### Crystals of space group C2/m compared by minimum direct gaps

For 17 crystals of space group C2/m, the table gives minimum direct gaps. The values come from PBE0@PBE calculations that I run in GPAW 26.7.0. For the structures, I rely on relaxations done with PBE before the present calculations. No calculation goes into the mean atomic mass. The formula fixes it.

\begin{tabular}{lrr}
\hline
crystal & mean atomic mass (u) & minimum direct gap (eV) \\
\hline
GePbBr4 & 99.91 & 3.9 \\
Ba2LaNbSe6 & 98.03 & 2.1 \\
Si2Sn & 58.29 & 1.8 \\
CdSnO3 & 55.82 & 2.5 \\
Na2In2S3 & 53.11 & 2.8 \\
SiGe & 50.36 & 1.8 \\
Na3In2Cl5 & 47.59 & 4.4 \\
ZnSnO3 & 46.42 & 3.1 \\
Na3Ag2Cl5 & 46.20 & 5.1 \\
Sr2P2CCl2 & 45.73 & 3.1 \\
Y2O3 & 45.16 & 6.7 \\
In2Ge2O7 & 44.26 & 4.2 \\
Mg3CdO4 & 31.17 & 4.8 \\
ZnSiO3 & 28.29 & 5.3 \\
Mg3ZnO4 & 25.29 & 5.9 \\
Mg5ZnO6 & 23.57 & 6.2 \\
Na2CO3 & 17.66 & 6.5 \\
\hline
\end{tabular}

I see a tendency for the minimum direct gap to be smaller in crystals whose mean atomic mass is higher. GePbBr4 and SiGe go against this: GePbBr4 has the higher mean atomic mass (99.91 u against 50.36 u), yet its minimum direct gap is larger, 3.9 eV against 1.8 eV. Sr2P2CCl2 has a minimum direct gap of 3.1 eV and Y2O3 one of 6.7 eV, although their mean atomic mass is almost the same (45.73 u and 45.16 u).